## Computed distance to the site's neighbours and maximum gap near the Fermi level across point defects in crystals that contain selenium

This table collects 14 point defects in crystals that contain selenium. Their distance to the site's neighbours and maximum gap near the Fermi level were calculated with GPAW at the PBEsol level.

\begin{tabular}{lrrrr}
\hline
crystal & crystal structure & defect & mean distance to neighbours (Å) & max. gap near the Fermi level (eV) \\
\hline
NaLiCu2Se2 & P4mm & 12.5\% Br & 3.1536 & 0.25 \\
Ge2SnTe2Se & P3m1 & I-doped, cell of 24 atoms & 3.0427 & 0.21 \\
HfSe2 & – & I-doped, sheet, cell of 36 atoms & 2.9798 & 0.33 \\
Cd5Se2S3 & R3m & Te-doped, cell of 30 atoms & 2.7454 & 0.37 \\
Ge2TeSe & – & 12.5\% Li, sheet & 2.7377 & 0.51 \\
SnSe2 & – & Zr-doped, sheet, cell of 36 atoms & 2.7035 & 0.52 \\
Ga4Te2SeS & – & 25\% Ge, sheet & 2.6012 & 0.36 \\
MgSc2Se4 & I4\_1/amd & S-doped, cell of 28 atoms & 2.5543 & 1.01 \\
Ga2CdSe4 & I-4 & Ge-doped, cell of 35 atoms & 2.5409 & 0.96 \\
MgSe & zinc blende & 12.5\% Al & 2.5003 & 2.00 \\
LiGaSeS & Pmn2\_1 & 12.5\% As & 2.4775 & 0.25 \\
ScInSe3 & P6\_3/mmc & 16.7\% Cl & 2.4613 & 0.61 \\
Cd2SeS & P-4m2 & 25\% Mn & 2.4353 & 0.32 \\
Ga2Cu2SeS3 & C2 & 25\% Pd & 2.3804 & 0.31 \\
\hline
\end{tabular}

If you sort by maximum gap near the Fermi level, MgSe with 12.5% Al comes out on top with 2.00 eV, while I-doped Ge2SnTe2Se sits at the bottom with 0.21 eV. In this table, distance to the site's neighbours and maximum gap near the Fermi level do not appear to be related in any clear way. Although MgSe with 12.5% Al and LiGaSeS with 12.5% As match closely in distance to the site's neighbours, at 2.5003 Å and 2.4775 Å, they differ clearly in maximum gap near the Fermi level, at 2.00 eV and 0.25 eV.